The following table gives the formation energy, mean nearest-neighbour distance and density of 13 crystals that contain cadmium, as calculated with PBEsol in VASP 6.6.1. Values of the mean atomic mass were taken from the chemical formula and did not come from the calculations.

```
crystal     structure  formation energy (eV/atom)  mean nearest-neighbour distance (Å)  mean atomic mass (u)  density (g/cm³)
EuCd2Ag3         Cmmm                     -0.2217                               2.8877                 116.7             9.01
CdAg2        P6_3/mmc                      0.0498                               2.8266                 109.4             9.69
MgZnCd4Te6         Cm                     -0.4503                               2.7271                 108.7             5.48
CdSn4S5         I-4m2                     -0.2160                               2.6888                  74.8             4.14
Cd2Hg5Se7         R3m                     -0.3002                               2.6521                 127.2             7.33
MgCd4Se5        I-4m2                     -0.6891                               2.6170                  86.9             5.19
Mg2CdP2         P-4m2                     -0.3786                               2.5977                  44.6             3.82
CdAs2          I4_122                     -0.0389                               2.5328                  87.4             5.88
CrCdSe2           R3m                     -0.2455                               2.5168                  80.6             5.22
MgCd4SeS4         R3m                     -0.7585                               2.5149                  68.1             4.51
Be5CdSb4        P-42m                      0.4550                               2.4957                  64.5             5.20
AlCd2AgS4      Pmn2_1                     -0.6916                               2.3548                  61.0             4.46
CdHgP4           F222                     -0.0431                               2.3327                  72.8             5.55
```

The mean nearest-neighbour distance ranged from 2.3327 Å for CdHgP4 to 2.8877 Å for EuCd2Ag3. Crystals with a higher mean atomic mass generally also had a larger mean nearest-neighbour distance. This did not hold for CdHgP4 and Mg2CdP2. The mean atomic mass of CdHgP4, 72.8 u, exceeded that of Mg2CdP2, 44.6 u, but the mean nearest-neighbour distance of CdHgP4 was smaller, at 2.3327 Å against 2.5977 Å.